## Calculated band gap on the k-point mesh and maximum atomic spin moment of crystals that contain lithium

For 9 crystals that contain lithium we tabulate the band gap on the k-point mesh and maximum atomic spin moment. These are computed results, obtained with PBE+U using VASP. A gap below 0.1 eV counts as zero.

| crystal | gap on the k-point mesh (eV) | max. spin moment of an atom (μB) |
|---|---|---|
| K3Li2VF9 (Amm2) | 0.00 | 1.65 |
| Li5CrNi4O10 (R-3m) | 0.00 | 2.93 |
| LiV6O15 (Cm) | 0.28 | 0.98 |
| Li4Ni3TeO8 (R-3m) | 0.98 | 1.76 |
| LiMnSiO4 (P2_12_12_1) | 1.11 | 3.90 |
| Li2VMo2O8 (P1) | 1.26 | 1.89 |
| CaLi2CoF7 (Ima2) | 1.73 | 3.27 |
| Li6MnB4O10 (P-1) | 3.57 | 4.63 |
| LiGdGeO4 (Pnma) | 3.65 | 6.84 |

As a general trend, a crystal with a larger maximum atomic spin moment tends to have a larger band gap on the k-point mesh too. The trend does not hold for Li5CrNi4O10 and Li4Ni3TeO8. Although the maximum atomic spin moment of Li5CrNi4O10 is larger (2.93 μB against 1.76 μB), its band gap on the k-point mesh of 0.00 eV is smaller than the 0.98 eV of Li4Ni3TeO8. If we separate out the 3 crystals that contain vanadium, their mean maximum atomic spin moment comes to 1.51 μB, compared with 3.89 μB for the rest. Of the crystals listed, LiGdGeO4 has the largest maximum atomic spin moment (6.84 μB) and LiV6O15 the smallest (0.98 μB).